# Computed band gap and in-plane Young's modulus for single layers

Using r2SCAN in VASP, we calculated the band gap and in-plane Young's modulus of 7 single layers, and the results are collected in the table below.

\begin{tabular}{lrr}
\hline
crystal & band gap (eV) & in-plane Young's modulus (N/m) \\
\hline
IrO2 & 0.000 & 136 \\
Al6Te3Se2S & 1.851 & 70 \\
KF & 5.934 & 35 \\
CaCl2 & 6.425 & 26 \\
GeI2 & 2.405 & 25 \\
Mg2Br3Cl & 4.295 & 25 \\
PbPTe3 & 1.353 & 15 \\
\hline
\end{tabular}

Knowing the in-plane Young's modulus of a crystal in this table tells one little about its band gap. Of all the crystals here, CaCl2 has the largest band gap, at 6.425 eV, and IrO2 the smallest band gap, at 0.000 eV.